### Computed change in volume per atom and density of states near the Fermi level for a set of point defects in crystals that contain germanium

The table below lists the change in volume per atom and density of states near the Fermi level of 7 point defects in crystals that contain germanium, as calculated with r2SCAN in VASP.

| crystal | crystal structure | defect | change in volume (%) | DOS within 0.4 eV of the Fermi level (states/eV per atom) |
|---|---|---|---|---|
| GeSn | P-3m1 | 6.25% P | 0.0 | 0.16 |
| Ge | diamond | 3.12% As | 0.9 | 0.18 |
| Si5Ge2SnC2 | R3m | 25% B | 0.9 | 0.19 |
| Si4GeSn3 | P-43m | 8.33% Sb | 0.4 | 0.23 |
| GePb | zinc blende | 25% Bi | 3.0 | 0.25 |
| Ge5Sn3 | R3 | Si-doped, cell of 32 atoms | -0.5 | 0.29 |
| Hf2Ge | I4/mcm | 6.25% Zr | 0.3 | 0.37 |

No tendency linking the change in volume per atom to the density of states near the Fermi level could be identified from these data. Averaged over the 4 crystals that contain tin, the change in volume per atom is 0.2 %. For the remaining crystals the mean is 1.4 %.